**Aluminium-doped crystals that contain nitrogen: maximum gap near the Fermi level, substitution energy and maximum atomic spin moment**

The table lists the maximum gap near the Fermi level, substitution energy and maximum atomic spin moment of 8 aluminium-doped crystals that contain nitrogen. All values were calculated with PBEsol in VASP.

| crystal | crystal structure | defect | max. gap near the Fermi level (eV) | substitution energy (eV) | max. spin moment of an atom (μB) |
|---|---|---|---|---|---|
| Hf3N4 | Fd-3m | Al-doped, cell of 28 atoms | 0.953 | 3.17 | 0.1 |
| Mg2SiSnN4 | C2 | Al-doped, cell of 32 atoms | 2.031 | 2.26 | 0.1 |
| SiGeN2O | P2_1 | Al-doped, cell of 30 atoms | 3.577 | 1.95 | 0.1 |
| Si3N4 | I-43d | Al-doped, cell of 56 atoms | 3.893 | 1.22 | 0.1 |
| Si2Ge3SnN8 | R3m | Al-doped, cell of 28 atoms | 1.978 | 1.01 | 0.1 |
| Ca4GeN4 | P2_1/c | Al-doped, cell of 36 atoms | 1.356 | −0.11 | 0.1 |
| Ge2SiN4 | I-42d | Al-doped, cell of 28 atoms | 2.550 | −1.25 | 0.1 |
| HfGe5N8 | I-4 | Al-doped, cell of 28 atoms | 1.835 | −1.38 | 0.1 |

The substitution energy is highest for Al-doped Hf3N4, with 3.17 eV. It is lowest for Al-doped HfGe5N8, with −1.38 eV. These data show no clear trend of substitution energy with maximum gap near the Fermi level. The 5 crystals that contain germanium have a mean substitution energy of 0.04 eV. The others have a mean of 2.22 eV. Defect energies refer to neutral defects. The reference for added or removed atoms is the pure elements.